Crystals of space group I4_1/amd: minimum direct gap, density and formation energy

This entry collects the minimum direct gap, density and formation energy of 8 crystals of space group I4_1/amd. All values come from PBE calculations run in CP2K.

```
crystal  minimum direct gap (eV)  density (g/cm³)  formation energy (eV/atom)
HfTiO4                     3.448             6.55                       -3.23
NaLaO2                     3.068             4.78                       -2.62
ScGaN2                     1.590             5.48                       -0.97
ZnHgF4                     1.526             7.25                       -1.73
HfTiS4                     1.139             4.41                       -1.22
BaLi4N2                    1.016             2.96                       -0.43
HfTiSe4                    0.801             5.73                       -0.93
CsReSe4                    0.740             4.18                       -0.42
```

There is a broad tendency for the formation energy to move opposite to the minimum direct gap, so that a larger minimum direct gap mostly comes with a lower formation energy. Compare ScGaN2 with ZnHgF4. The former has the larger minimum direct gap, 1.590 eV against 1.526 eV, but its formation energy is higher, -0.97 eV/atom against -1.73 eV/atom.